## Calculated distance to the site's neighbours and substitution energy of scandium-doped crystals

Calculated with PET-OMAD-S in UPET 0.3.1, the distance to the site's neighbours and substitution energy of 12 scandium-doped crystals are collected in the table below.

| crystal | crystal structure | defect | mean distance to neighbours (Å) | substitution energy (eV) |
|---|---|---|---|---|
| HfSiO4 | Cmmm | Sc-doped, cell of 24 atoms | 2.07 | 2.0 |
| HfTiN2 | P4/mmm | Sc-doped, cell of 32 atoms | 2.21 | -0.8 |
| Zr2Hf2CN3 | R3m | Sc-doped, cell of 32 atoms | 2.29 | 0.0 |
| ZrBeB | P-6m2 | Sc-doped, cell of 24 atoms | 2.62 | 0.9 |
| TaS2 | – | Sc-doped, sheet, cell of 36 atoms | 2.63 | -1.0 |
| TiSi | Cmmm | Sc-doped, cell of 32 atoms | 2.78 | 0.2 |
| YB4 | P4/mbm | Sc-doped, cell of 40 atoms | 2.78 | 0.8 |
| Ti3TaSi4 | Pmmm | Sc-doped, cell of 32 atoms | 2.82 | 0.3 |
| TiTaAl6 | P4/mmm | Sc-doped, +1% biaxial strain in the (001) plane, cell of 32 atoms | 2.88 | 0.1 |
| ZrAg | R-3m | Sc-doped, cell of 32 atoms | 3.01 | -0.2 |
| Hf | hcp | Sc-doped, cell of 36 atoms | 3.14 | 0.0 |
| ZrHfMo4 | F-43m | Sc-doped, cell of 24 atoms | 3.14 | 0.3 |

In this table, the distance to the site's neighbours and the substitution energy show no clear relation. Defect energies here refer to neutral defects, with atoms exchanged with the pure elements.